In this section we look at 10 crystals of space group C2/m, whose longitudinal speed of sound, volume per atom and Poisson's ratio were calculated with MACE-MPA-0 in MACE 0.3.16 and are given in the table below.

```json
[
  {"crystal": "Cu3Au5Sn8", "longitudinal speed of sound (km/s)": 3.137, "volume per atom (Å³)": 22.14, "Poisson's ratio": 0.38},
  {"crystal": "Zr3Nb2O10", "longitudinal speed of sound (km/s)": 7.663, "volume per atom (Å³)": 11.08, "Poisson's ratio": 0.35},
  {"crystal": "KHgTe", "longitudinal speed of sound (km/s)": 2.131, "volume per atom (Å³)": 36.89, "Poisson's ratio": 0.33},
  {"crystal": "Zr2HfN3", "longitudinal speed of sound (km/s)": 6.841, "volume per atom (Å³)": 12.05, "Poisson's ratio": 0.28},
  {"crystal": "W6C5", "longitudinal speed of sound (km/s)": 4.483, "volume per atom (Å³)": 11.23, "Poisson's ratio": 0.28},
  {"crystal": "Eu3Zn6As4P2", "longitudinal speed of sound (km/s)": 4.086, "volume per atom (Å³)": 21.35, "Poisson's ratio": 0.28},
  {"crystal": "Li2ZrNiO4", "longitudinal speed of sound (km/s)": 5.896, "volume per atom (Å³)": 10.29, "Poisson's ratio": 0.26},
  {"crystal": "Mg6ZnCdO8", "longitudinal speed of sound (km/s)": 7.490, "volume per atom (Å³)": 10.21, "Poisson's ratio": 0.26},
  {"crystal": "CoIr", "longitudinal speed of sound (km/s)": 5.439, "volume per atom (Å³)": 12.91, "Poisson's ratio": 0.26},
  {"crystal": "W3Si4Ge2", "longitudinal speed of sound (km/s)": 6.846, "volume per atom (Å³)": 14.08, "Poisson's ratio": 0.22}
]
```

The longitudinal speed of sound ranges from 2.131 km/s for KHgTe up to 7.663 km/s for Zr3Nb2O10. In most cases, a crystal with a higher longitudinal speed of sound has a smaller volume per atom, though this should be read as a tendency rather than a strict rule. The tendency does not hold for W3Si4Ge2 and W6C5. With a higher longitudinal speed of sound (6.846 km/s against 4.483 km/s), W3Si4Ge2 still has a larger volume per atom (14.08 Å³ against 11.23 Å³). The 3 crystals that contain oxygen have a mean longitudinal speed of sound of 7.016 km/s, while the remaining ones average 4.709 km/s.

Calculations of this type leave open whether all the crystals listed can be made, and some of them have so far existed only on paper.